This log entry collects the defect formation energy and maximum gap near the Fermi level of 11 point defects in crystals that contain silicon, calculated at the PBE level in GPAW 26.7.0.

```json
[
  {"crystal": "Si2GeN4", "crystal structure": "P2_1/m", "defect": "Ge-on-Si antisite (site 1 of 2), cell of 28 atoms", "defect formation energy (eV)": 2.547, "max. gap near the Fermi level (eV)": 3.49},
  {"crystal": "Ge2SiN4", "crystal structure": "Cc", "defect": "Si-on-Ge antisite (site 2 of 2), cell of 28 atoms", "defect formation energy (eV)": -2.253, "max. gap near the Fermi level (eV)": 2.41},
  {"crystal": "TaInSi2O8", "crystal structure": "I-4m2", "defect": "O vacancy (2-fold site), cell of 35 atoms", "defect formation energy (eV)": 5.334, "max. gap near the Fermi level (eV)": 1.96},
  {"crystal": "Zn2SiGeN4", "crystal structure": "Pc", "defect": "N vacancy (site 2 of 4), cell of 31 atoms", "defect formation energy (eV)": 3.599, "max. gap near the Fermi level (eV)": 1.53},
  {"crystal": "SiGe5AsP5", "crystal structure": "–", "defect": "As-on-P antisite (site 3 of 5), sheet, cell of 36 atoms", "defect formation energy (eV)": -0.011, "max. gap near the Fermi level (eV)": 1.51},
  {"crystal": "SiSn3O8", "crystal structure": "Cmmm", "defect": "O vacancy (next to 3 Sn), cell of 23 atoms", "defect formation energy (eV)": 3.900, "max. gap near the Fermi level (eV)": 1.39},
  {"crystal": "ZrSi5C6", "crystal structure": "R3", "defect": "Si-on-C antisite (site 2 of 4), cell of 24 atoms", "defect formation energy (eV)": 3.116, "max. gap near the Fermi level (eV)": 0.87},
  {"crystal": "Cd3SiO5", "crystal structure": "P4/nmm", "defect": "Cd vacancy (5-fold site), cell of 35 atoms", "defect formation energy (eV)": 4.925, "max. gap near the Fermi level (eV)": 0.83},
  {"crystal": "MgSiP2", "crystal structure": "I-42d", "defect": "P vacancy, cell of 31 atoms", "defect formation energy (eV)": 2.946, "max. gap near the Fermi level (eV)": 0.44},
  {"crystal": "Si4PbC5", "crystal structure": "R3m", "defect": "Pb-on-Si antisite (site 4 of 4), cell of 30 atoms", "defect formation energy (eV)": 3.745, "max. gap near the Fermi level (eV)": 0.31},
  {"crystal": "SiGe2", "crystal structure": "I-4m2", "defect": "Si vacancy, cell of 29 atoms", "defect formation energy (eV)": 2.579, "max. gap near the Fermi level (eV)": 0.21}
]
```

The highest defect formation energy in the table belongs to the O vacancy in TaInSi2O8 (5.334 eV), the lowest defect formation energy to the Si-on-Ge antisite in Ge2SiN4 (-2.253 eV). Knowing the defect formation energy of a crystal here says little about its maximum gap near the Fermi level.

Those that contain germanium, 5 in number, average a defect formation energy of 1.292 eV. For the other crystals the mean is 3.994 eV. The Ge-on-Si antisite in Si2GeN4 and the Si vacancy in SiGe2 have nearly the same defect formation energy (2.547 eV and 2.579 eV), but their maximum gap near the Fermi level differs clearly: 3.49 eV against 0.21 eV. All defects are taken as neutral. Energies refer to atoms exchanged with the pure elements.